For 15 crystals of three elements, we calculated the density and formation energy with MACE-MPA-0+D3(BJ) in MACE 0.3.16, and the results are collected below.

```
crystal   structure  density (g/cm³)  formation energy (eV/atom)
Zr3HfO8       I-42m              7.0                       -3.61
Sc2Si2O7       C2/m              3.3                       -3.40
ZrGeO4         Cmmm              5.6                       -2.63
HfSn3O8          Cm              6.4                       -2.24
Ba4Te3Se      Pm-3m              5.1                       -1.83
ZrHf2S6        C2/m              5.4                       -1.68
Th2Se3S3         Pm              6.3                       -1.50
Zn3CdO4          Cm              5.9                       -1.45
NaBiO3          R-3              6.5                       -1.40
MgZnI4         P2/m              5.1                       -1.10
Cd2PbI6         R3m              5.9                       -0.92
Al6Se5S          Cm              3.4                       -0.70
Cu7AgO4        P2/m              6.5                       -0.38
B3PN2          Amm2              2.3                       -0.37
Bi3AsSe6         Cm              7.2                       -0.36
```

The density ranges from 2.3 g/cm³ for B3PN2 up to 7.2 g/cm³ for Bi3AsSe6. Knowing the density of a crystal in this table tells one little about its formation energy. HfSn3O8 and Cu7AgO4 have almost the same density (6.4 g/cm³ and 6.5 g/cm³), but their formation energy differs clearly: -2.24 eV/atom against -0.38 eV/atom.